## Table of volume per atom and density for crystals of space group I4mm

The table below gives the volume per atom and density of 9 crystals of space group I4mm, calculated with PBE in the unnamed plane-wave code. Do not confuse the mean atomic mass with the calculated values. It is taken from the formula.

| crystal | mean atomic mass (u) | volume per atom (Å³) | density (g/cm³) |
|---|---|---|---|
| Al3BN2 | 20 | 11.3 | 2.9 |
| MnO | 35 | 10.9 | 5.4 |
| Si4Se3 | 50 | 27.1 | 3.1 |
| AlOsB | 76 | 11.6 | 10.9 |
| NbAs | 84 | 18.4 | 7.6 |
| Ta3BN3 | 85 | 11.8 | 12.0 |
| PbS | 120 | 27.1 | 7.3 |
| Bi2Se3 | 131 | 32.4 | 6.7 |
| OsTe | 159 | 20.4 | 12.9 |

You will see that mean atomic mass and volume per atom tend to rise together: where the mean atomic mass is higher, the volume per atom is mostly larger as well. A counterexample is Ta3BN3, which has a higher mean atomic mass than Si4Se3 (85 u against 50 u) and still a volume per atom that is smaller (11.8 Å³ against 27.1 Å³). If we sort the table by volume per atom, Bi2Se3 comes out on top with 32.4 Å³ and MnO at the bottom with 10.9 Å³.

As a rule, volumes from PBE are slightly larger than measured, so the densities are slightly underestimated.